Calculated distance to the site's neighbours and change in volume per atom of point defects in crystals that contain tellurium

This section collects the distance to the site's neighbours and change in volume per atom of 15 point defects in crystals that contain tellurium. Every value was obtained from r2SCAN+SOC calculations carried out in the unnamed code.

```
crystal        crystal structure                      defect  mean distance to neighbours (Å)  change in volume (%)
Ba2SiTe4                  P2_1/m  La-doped, cell of 28 atoms                             3.39                 -2.23
Sn3Te2S                    P-3m1  Bi-doped, cell of 24 atoms                             3.22                  0.80
PbTe                   rock salt  Sc-doped, cell of 32 atoms                             3.03                 -1.41
GaCuTe2                    I-42d  Ag-doped, cell of 40 atoms                             2.74                  1.18
SnTe                   rock salt   I-doped, cell of 32 atoms                             3.32                  1.10
CdAg2GeTe2Se2                 C2  Pb-doped, cell of 32 atoms                             3.01                  2.33
Cu2HgSiTe4                 I-42m  Ge-doped, cell of 40 atoms                             2.64                  0.48
MgZn2Hg2Te5                I-4m2  Al-doped, cell of 50 atoms                             2.66                  0.28
CdHgTeS                    P-4m2                      25% Ga                             2.50                 -0.87
GaInTe2                   I4/mcm                     6.25% S                             2.30                 -1.16
AgInTe2                    P-4m2  Ga-doped, cell of 32 atoms                             2.67                 -1.26
Cu2HgSnTe4                 I-42m  Bi-doped, cell of 32 atoms                             3.07                  2.32
Pb4TeSe3                    Cmmm  Bi-doped, cell of 32 atoms                             3.18                 -0.02
Mo3Te4                       R-3   I-doped, cell of 28 atoms                             2.80                  0.43
VAg3Te4                    P-43m                    6.25% Bi                             2.78                  0.06
```

Within this set, the distance to the site's neighbours of a crystal gives little indication of its change in volume per atom. The distance to the site's neighbours is nearly identical for Sc-doped PbTe and Pb-doped CdAg2GeTe2Se2, at 3.03 Å and 3.01 Å, but their change in volume per atom differs markedly, being -1.41 % and 2.33 % respectively.

Of the crystals listed, La-doped Ba2SiTe4 has the largest distance to the site's neighbours (3.39 Å), while the smallest distance to the site's neighbours belongs to GaInTe2 with 6.25% S (2.30 Å). Averaged over the 3 crystals that contain tin, the distance to the site's neighbours is 3.20 Å, compared with 2.81 Å for the others.